With rVV10 in the unnamed code, the volume per atom, density and formation energy were calculated for 18 crystals that contain tellurium. The table collects the results. Of the listed quantities, only the mean atomic mass is not a calculated result, since the formula fixes it.

| crystal | volume per atom (Å³) | mean atomic mass (u) | density (g/cm³) | formation energy (eV/atom) |
|---|---|---|---|---|
| TeH4C9N2 (C2/m) | 10.999 | 17 | 2.53 | 0.097 |
| GeTe (Ibam) | 37.271 | 100 | 4.46 | 0.059 |
| CuTe (Pmmn) | 23.739 | 96 | 6.69 | -0.006 |
| GeSnSb4Te8 (C2/m) | 33.310 | 121 | 6.05 | -0.143 |
| SnTeSe (P1) | 29.552 | 108 | 6.09 | -0.194 |
| TiNbMo2Te8 (Pmm2) | 27.247 | 113 | 6.87 | -0.290 |
| TiFeTe4 (P2/m) | 26.416 | 102 | 6.43 | -0.291 |
| ZnSnTeSe (Pm) | 30.134 | 98 | 5.38 | -0.337 |
| Ga3BiTe2Se4 (Cm) | 28.853 | 99 | 5.69 | -0.342 |
| Sn2TeSe (Pmc2_1) | 31.657 | 111 | 5.82 | -0.361 |
| Ta3WTe4Se4 (P3m1) | 25.158 | 129 | 8.54 | -0.369 |
| Mo4Te5S3 (Cm) | 23.804 | 93 | 6.50 | -0.446 |
| Al2Bi2Te3S3 (Pm) | 27.696 | 95 | 5.70 | -0.451 |
| Ga4TeSe3 (Pm) | 27.273 | 80 | 4.90 | -0.487 |
| Ta2Sn2TeSeS6 (P3m1) | 23.379 | 83 | 5.91 | -0.621 |
| Ti4Te3Se4S (Pm) | 24.213 | 77 | 5.27 | -0.851 |
| Hf2Te3Se (Cm) | 30.188 | 136 | 7.51 | -0.882 |
| Zr3Te2Se2S2 (C2) | 27.607 | 83 | 5.02 | -1.271 |

A higher density usually goes with a higher mean atomic mass in this table, with some exceptions. One exception is Ta2Sn2TeSeS6: its density is higher than that of GeTe (5.91 g/cm³ against 4.46 g/cm³), yet its mean atomic mass is lower, at 83 u against 100 u. The lower density of GeTe, despite heavier atoms than in Ta2Sn2TeSeS6, comes from the space each atom occupies. In GeTe this is 37.271 Å³, against 23.379 Å³ in Ta2Sn2TeSeS6. At the top end of the density range stands Ta3WTe4Se4 with 8.54 g/cm³. The bottom end is TeH4C9N2 with 2.53 g/cm³.